The following table gathers calculated values of the bulk modulus and maximum zone-centre phonon frequency without LO shift for 13 crystals that contain lithium. All of them come from PBE calculations carried out in CP2K. Not every crystal considered here need be one that can be made. Some exist only on paper, and calculations of this kind cannot settle the question.

<table>
<tr><th>crystal</th><th>structure</th><th>bulk modulus (GPa)</th><th>max. phonon at Γ, no LO shift (cm⁻¹)</th></tr>
<tr><td>LiPbN</td><td>P4_2/mmc</td><td>60</td><td>724.89</td></tr>
<tr><td>LiScS2</td><td>R-3m</td><td>55</td><td>367.09</td></tr>
<tr><td>LiScTeS</td><td>Pmm2</td><td>50</td><td>385.93</td></tr>
<tr><td>LiSbS2</td><td>R-3m</td><td>44</td><td>284.79</td></tr>
<tr><td>LiSbS2</td><td>P-3m1</td><td>42</td><td>318.10</td></tr>
<tr><td>LiPbP</td><td>P4_2/mmc</td><td>36</td><td>587.12</td></tr>
<tr><td>LiPbAs</td><td>P4_2/mmc</td><td>33</td><td>519.23</td></tr>
<tr><td>SrLi3ScTe4</td><td>P-43m</td><td>31</td><td>335.60</td></tr>
<tr><td>Li5BrCl4</td><td>R-3m</td><td>30</td><td>403.59</td></tr>
<tr><td>LiCuHBr</td><td>R3m</td><td>28</td><td>1684.69</td></tr>
<tr><td>LiGaTe2</td><td>R3m</td><td>25</td><td>359.28</td></tr>
<tr><td>CsLiTeO4</td><td>I-4</td><td>23</td><td>707.17</td></tr>
<tr><td>LiInTe2</td><td>R3m</td><td>21</td><td>342.56</td></tr>
</table>

The maximum zone-centre phonon frequency without LO shift is highest for LiCuHBr (1684.69 cm⁻¹) and lowest for LiSbS2 (R-3m) (284.79 cm⁻¹). In this table, the maximum zone-centre phonon frequency without LO shift and the bulk modulus show no clear relation to each other.